The values below are calculated with PBE in VASP 6.6.1 and cover the formation energy and net spin moment per atom of 13 crystals that contain sodium.

```
crystal            formation energy (eV/atom)  net moment per atom (μB)
Na2Mg2GaNi (Fmmm)                       0.089                     0.000
NaMgCo6Si4 (Imm2)                      -0.301                     0.000
K2NaNiAs2 (Ibam)                       -0.308                     0.000
Na3VAs2 (Ibam)                         -0.395                     0.000
NaZn3CrSi (C2/m)                        0.178                     0.000
Na8VP4 (Fd-3m)                         -0.415                     0.077
Na8VBi4 (Fd-3m)                        -0.266                     0.077
Na4RuO4 (I4/m)                         -1.307                     0.222
Na2CoPbO4 (C2/m)                       -1.149                     0.379
NaLiV4O8 (F-43m)                       -2.264                     0.416
NaCoO2 (Pmmn)                          -1.187                     0.500
Na2FeCoF6 (C2/m)                       -2.198                     0.700
NaLiFe2O4 (P2/m)                       -1.461                     0.749
```

Crystals with a larger net spin moment per atom tend to have a lower formation energy, although the trend is not strict. Na8VBi4 departs from this trend: its net spin moment per atom is larger than that of Na3VAs2 (0.077 μB against 0.000 μB), yet its formation energy is higher (-0.266 eV/atom against -0.395 eV/atom).